Point defects in crystals that contain oxygen and their calculated maximum gap near the Fermi level and change in volume per atom

This table gives the maximum gap near the Fermi level and change in volume per atom of 6 point defects in crystals that contain oxygen, as obtained from AM05 calculations carried out in VASP.

<table>
<tr><th>crystal</th><th>crystal structure</th><th>defect</th><th>max. gap near the Fermi level (eV)</th><th>change in volume (%)</th></tr>
<tr><td>ZrO2</td><td>P4_2/nmc</td><td>La-doped, cell of 24 atoms</td><td>4.1</td><td>4.81</td></tr>
<tr><td>CsAlO2</td><td>Fd-3m</td><td>N-doped, cell of 32 atoms</td><td>3.5</td><td>0.97</td></tr>
<tr><td>AlBiO3</td><td>R3c</td><td>In-doped, cell of 40 atoms</td><td>2.8</td><td>4.14</td></tr>
<tr><td>SiSn6O8</td><td>F-43m</td><td>16.7% Ge</td><td>1.6</td><td>-2.15</td></tr>
<tr><td>TiSiO4</td><td>Cmmm</td><td>12.5% F</td><td>1.5</td><td>2.03</td></tr>
<tr><td>ZnO</td><td>rock salt</td><td>12.5% Y</td><td>0.7</td><td>8.73</td></tr>
</table>

No clear trend links the maximum gap near the Fermi level to the change in volume per atom in this table.